Here 6 sheets that contain hydrogen are set out with their energy above the bulk and ionisation energy. None of these figures is measured: each was computed with rev-vdW-DF2 in Quantum ESPRESSO.

| crystal | form | energy above the bulk (J/m²) | ionisation energy (eV) |
|---|---|---|---|
| SnPHO3 | single layer | 0.300 | 6.33 |
| GeH | 3 layers | 0.171 | 5.09 |
| Mg2H2O3 | single layer | 0.397 | 3.98 |
| LiHO | single layer | 0.245 | 5.26 |
| ScHO2 | 3 layers | 0.832 | 5.53 |
| CdH2O2 | 3 layers | 0.503 | 4.50 |

At one end of the range of ionisation energies stands SnPHO3, with 6.33 eV. At the other end is Mg2H2O3, with 3.98 eV. Knowing the ionisation energy of a crystal in this table tells us little about its energy above the bulk.